Computed degree of spin polarisation near the Fermi level and net spin moment per atom for crystals of two elements

Each of the 13 crystals of two elements below is given with its degree of spin polarisation near the Fermi level and net spin moment per atom. These were calculated with RPBE in VASP. All calculations start from structures relaxed with PBEsol.

```
crystal,degree of spin polarisation (%),net moment per atom (μB)
CoPd (R-3m),75,1.07
CoCu2 (I4/mmm),61,0.52
MnCu3 (Pmmm),48,0.93
MnP (Pnma),44,0.67
FeNi (P4/mmm),37,1.60
Ti2O3 (R3m),23,0.16
ScFe2 (cubic Laves),22,0.87
MnSe (rock salt),19,2.22
ZrFe2 (cubic Laves),18,1.00
CoRu (R-3m),16,0.53
CoTe2 (Pnnm),7,0.12
YFe2 (cubic Laves),3,0.98
HfFe2 (cubic Laves),3,1.05
```

The net spin moment per atom and the degree of spin polarisation near the Fermi level show no clear relation here. Of these crystals, 5 contain iron. Their mean degree of spin polarisation near the Fermi level is 17 %, against 37 % for the others.